Using VASP, the distance to the site's neighbours and change in volume per atom of 7 point defects in crystals that contain tungsten were calculated with PBE+D3(BJ). The results are tabulated below.

| crystal | crystal structure | defect | mean distance to neighbours (Å) | change in volume (%) |
|---|---|---|---|---|
| W4Se7S | P3m1 | In-doped, cell of 36 atoms | 2.72 | 2.2 |
| W3MoSe4S4 | Cm | Sb-doped, cell of 24 atoms | 2.77 | 1.1 |
| WSe2 | Pmn2_1 | 12.5% Sb | 2.81 | 0.7 |
| TaWS4 | P-6m2 | 25% P, +1% biaxial strain in the (0001) plane | 2.46 | -0.3 |
| W3MoTe2Se6 | Pmm2 | As-doped, cell of 24 atoms | 2.56 | -0.6 |
| WMoSe3S | P3m1 | P-doped, −2% biaxial strain in the (0001) plane, cell of 24 atoms | 2.42 | -1.8 |
| NbWSe2S2 | P-6m2 | 25% N | 2.04 | -5.9 |

In general, the change in volume per atom is larger where the distance to the site's neighbours is larger. One exception is given by WSe2 with 12.5% Sb and In-doped W4Se7S, with values of distance to the site's neighbours of 2.81 Å and 2.72 Å and values of change in volume per atom of 0.7 % and 2.2 %. Here the crystal with the larger distance to the site's neighbours, WSe2 with 12.5% Sb, has the smaller change in volume per atom. The largest change in volume per atom in the table is found for In-doped W4Se7S (2.2 %), the smallest for NbWSe2S2 with 25% N (-5.9 %).